**Summary of elastic constant C12, transverse speed of sound, band gap and maximum zone-centre phonon frequency without LO shift for crystals of four elements**

The following table summarises elastic constant C12, transverse speed of sound, band gap and maximum zone-centre phonon frequency without LO shift for 14 crystals of four elements. The values were computed in the unnamed code at the PBE level.

```
crystal             C12 (GPa)  transverse speed of sound (km/s)  band gap (eV)  max. phonon at Γ, no LO shift (cm⁻¹)
Ba2NaRuO6 (Fm-3m)        49.0                              2.69            0.0                                 717.8
MgHfTlAg (F-43m)         64.8                              1.75            0.0                                 195.4
TaWMoN3 (R3)            183.3                              3.74            0.0                                 540.3
CaLaTi2O6 (Fm-3m)       104.2                              4.24            0.0                                 776.6
ZnGaTlO4 (R3m)          109.2                              2.45            0.4                                 572.9
Cd2AgCCl (P4/mmm)        56.2                              1.88            0.7                                 482.3
ZnCd2Se2S (I-4m2)        27.1                              1.95            0.8                                 256.4
CaCdPF (P4/nmm)          28.6                              2.24            1.1                                 311.4
Al4GaAs4P (R3m)          41.6                              3.36            1.3                                 423.8
HfAl2SnO6 (P4/mmm)      146.7                              4.02            1.7                                 809.8
KLaTi2O6 (Fm-3m)        106.1                              4.55            1.8                                 804.8
MgAlInO4 (R3m)          118.5                              3.74            2.5                                 682.9
Sc3Al2GaN6 (R3)         111.7                              4.11            2.7                                 660.3
LaAl2GaO6 (R3)          134.0                              3.79            3.7                                 698.1
```

- Crystals with a higher transverse speed of sound tend to have a higher maximum zone-centre phonon frequency without LO shift as well, though not without exceptions.
- The tendency does not hold for Sc3Al2GaN6 compared with Ba2NaRuO6. With transverse speed of sound values of 4.11 km/s and 2.69 km/s, their maximum zone-centre phonon frequencies without LO shift are 660.3 cm⁻¹ and 717.8 cm⁻¹, so the maximum zone-centre phonon frequency without LO shift of Sc3Al2GaN6 is lower.
- At the ends of the range of the maximum zone-centre phonon frequency without LO shift stand HfAl2SnO6 (809.8 cm⁻¹) and MgHfTlAg (195.4 cm⁻¹).
- Averaged over the 7 crystals that contain oxygen, the maximum zone-centre phonon frequency without LO shift is 723.3 cm⁻¹. For the remaining crystals the average is 410.0 cm⁻¹.